**Elastic constant C33 and mean nearest-neighbour distance of crystals that contain indium**

Below you'll find the elastic constant C33 and mean nearest-neighbour distance of 10 crystals that contain indium. Everything was calculated in UPET 0.3.1 at the PET-OMAD-S level. The mean atomic mass is fixed by the formula alone and isn't an output of the calculations.

```
crystal,C33 (GPa),mean nearest-neighbour distance (Å),mean atomic mass (u)
Cs2InAgI6 (P4/mmm),36,3.120,125.0
Li3GaIn (R3m),85,2.727,41.1
GaInAs2 (R3m),114,2.502,83.6
AlInHgSe4 (I-4),47,2.472,94.0
Ga2InAs2N (P3m1),162,2.258,69.7
La6MgIn (P4/mmm),50,3.510,121.6
InTlS2 (R-3m),80,2.768,95.8
LuInN2 (P4/mmm),262,2.328,79.5
ZnGaInTe4 (I-4),48,2.667,108.6
AlIn3Sb4 (P-4m2),63,2.765,107.3
```

- LuInN2 has the highest elastic constant C33 here, 262 GPa. At the other end is Cs2InAgI6, with 36 GPa.
- Crystals with a higher mean atomic mass mostly have a lower elastic constant C33.
- It doesn't hold for La6MgIn compared with AlInHgSe4. Its mean atomic mass is higher (121.6 u against 94.0 u), yet its elastic constant C33, at 50 GPa, is higher than that of AlInHgSe4, at 47 GPa.